The 10 films that contain iron in the table come with their mean nearest-neighbour distance and maximum atomic spin moment. These are PBEsol results from VASP.

```
crystal,crystal structure,film,mean nearest-neighbour distance (Å),max. spin moment of an atom (μB)
FeSe(11-20),NiAs type,3.7 Å,2.34,0.982
FeMo2(11-20),CdI2 type,6.5 Å,2.58,2.426
CrFe4(100),C2/m,17.2 Å,2.38,2.472
FeCoNi2(110),P4mm,3.5 Å,2.35,2.889
FeNiPt(11-20),P3m1,6.6 Å,2.43,3.022
FeNiPd(010),Imm2,7.0 Å,2.47,3.039
FeRh(110),–,"8 Å, Fe at the surface",2.53,3.184
MnFeCo2(110),–,"8 Å, Mn at the surface",2.38,3.235
Ta2FeO6(100),P4_2/mnm,9.6 Å,1.92,3.557
MnFe2Ni3(110),Pmmm,4.0 Å,2.37,3.580
```

The table shows no clear link between mean nearest-neighbour distance and maximum atomic spin moment.